### Results for crystals of space group P-62m: densities of states near the Fermi level

This table gives calculated values, not measured ones: the densities of states near the Fermi level of 15 crystals of space group P-62m, obtained with r2SCAN in the unnamed plane-wave code. Before these calculations, we relax all crystal structures with PBEsol. The mean atomic mass in the table follows from the formula and is not a calculated result.

\begin{tabular}{lrr}
\hline
crystal & DOS within 0.2 eV of the Fermi level (states/eV per atom) & mean atomic mass (u) \\
\hline
CrFeGe & 1.11 & 60.2 \\
YCdPd & 0.70 & 102.6 \\
TaFeGe & 0.65 & 103.1 \\
FeMoGe & 0.65 & 74.8 \\
HfFeGe & 0.65 & 102.3 \\
Mn2P & 0.63 & 46.9 \\
ZrRuAs & 0.60 & 89.1 \\
TiGaNi & 0.54 & 58.8 \\
ZrReSi & 0.25 & 101.8 \\
TiReSi & 0.22 & 87.4 \\
Ni6Ge2P & 0.22 & 58.7 \\
Pd2Si & 0.21 & 80.3 \\
Pd2Ge & 0.21 & 95.2 \\
ScCuSi & 0.17 & 45.5 \\
Hf3As2S3 & 0.13 & 97.7 \\
\hline
\end{tabular}

Of all entries, CrFeGe reaches the highest density of states near the Fermi level (1.11 states/eV per atom), while Hf3As2S3 shows the lowest (0.13 states/eV per atom). The mean atomic mass does not follow the density of states near the Fermi level in any clear way here. The 4 crystals that contain iron have a mean density of states near the Fermi level of 0.77 states/eV per atom, the others a mean of 0.35 states/eV per atom.